Crystals of space group R3m: density and minimum direct gap

This table gives calculated density and minimum direct gap of 9 crystals of space group R3m. The calculations were done with PBE+D3(BJ) in Quantum ESPRESSO 7.5.

```
crystal      density (g/cm³)  minimum direct gap (eV)
RbClO3                   3.1                      5.1
Mg2AsI                   3.4                      0.8
Al2O3                    3.7                      4.1
InSbS3                   4.8                      0.8
AlInO3                   5.3                      0.7
ZnSnSe2                  5.3                      0.7
InSbSe3                  6.1                      0.5
BiSb3Te4Se2              6.9                      0.2
InBi2SbSe6               7.0                      0.3
```

- InBi2SbSe6 and RbClO3 mark the two ends of the range in density, with 7.0 g/cm³ and 3.1 g/cm³.
- For most crystals, the higher the density, the smaller the minimum direct gap.
- The trend does not always hold. Al2O3 has a higher density than Mg2AsI (3.7 g/cm³ against 3.4 g/cm³), yet its minimum direct gap is larger: 4.1 eV compared with 0.8 eV.
- The mean density is 6.3 g/cm³ among the 4 crystals that contain selenium and 4.1 g/cm³ among the others.